## Table of density, lattice parameter a and density of states at the Fermi level for crystals of space group P-62m that contain boron

For 6 crystals of space group P-62m that contain boron we give the density, lattice parameter a and density of states at the Fermi level. All values were computed with r2SCAN using the unnamed code.

```
crystal  density (g/cm³)  a (Å)  DOS at the Fermi level (states/eV per atom)
Mg6Si2B              2.2   7.02                                        0.167
Ti6Si2B              4.5   6.77                                        0.524
Ga2Ni6B              8.8   6.34                                        0.622
Ni6Sn2B              9.0   6.46                                        0.456
Ni6Pb2B             10.9   6.57                                        0.491
Ta6Si2B             13.9   6.90                                        0.891
```

- No consistent trend connects the lattice parameter a with the density in the table.
- The lattice parameter a ranges from 6.34 Å for Ga2Ni6B to 7.02 Å for Mg6Si2B.
- The mean lattice parameter a is 6.90 Å over the 3 crystals that contain silicon and 6.46 Å over the remainder.